Calculated elastic constant C11, mean nearest-neighbour distance and elastic constant C12 of crystals that contain cadmium

This table lists 16 crystals that contain cadmium with their elastic constant C11, mean nearest-neighbour distance and elastic constant C12. All values were calculated with MACE-MPA-0 in MACE.

| crystal | structure | C11 (GPa) | mean nearest-neighbour distance (Å) | C12 (GPa) |
|---|---|---|---|---|
| Cd6Mo | Fm-3m | 109 | 3.0033 | 61 |
| HfCdSb2 | P3m1 | 36 | 2.8589 | 40 |
| TbGaCd2 | Heusler | 41 | 3.0929 | 51 |
| Cd5Se4O | I4/mmm | 97 | 2.5928 | 43 |
| CdNiO2 | Fd-3m | 281 | 2.2084 | 120 |
| MnCdAsI | P3m1 | 35 | 2.8091 | 48 |
| CdPtRhBi | F-43m | 105 | 2.9261 | 116 |
| In2CdSe4 | I-4 | 35 | 2.6507 | 20 |
| EuZnCdP2 | P3m1 | 112 | 2.6429 | 41 |
| CdSnPb2Se4 | R3m | 66 | 3.0026 | 38 |
| Zn4CdO5 | R3m | 171 | 2.0147 | 86 |
| MgCdS2 | P-3m1 | 108 | 2.6715 | 61 |
| Nb2Cd2O7 | Fd-3m | 246 | 2.0779 | 106 |
| CdPb6Se7 | R-3m | 65 | 3.0637 | 35 |
| Cd3Hg3SeS5 | P3m1 | 72 | 2.5946 | 38 |
| CsYCdN2 | P-4m2 | 98 | 2.5420 | 53 |

Averaged over the 4 crystals that contain oxygen, the elastic constant C11 is 199 GPa, against 74 GPa for the rest. On the whole, elastic constant C12 follows elastic constant C11: where the elastic constant C11 is higher, the elastic constant C12 tends to be higher.

One exception is CdSnPb2Se4: its elastic constant C11 is higher than that of MnCdAsI (66 GPa against 35 GPa), yet its elastic constant C12 is lower, at 38 GPa against 48 GPa. EuZnCdP2 and CsYCdN2 form a further exception. The elastic constant C11 of EuZnCdP2, 112 GPa, is higher than the 98 GPa of CsYCdN2, whereas the elastic constant C12 of EuZnCdP2, 41 GPa, is lower than the 53 GPa of CsYCdN2. Whether every crystal listed here can actually be made is not something these calculations show, and some are known only on paper.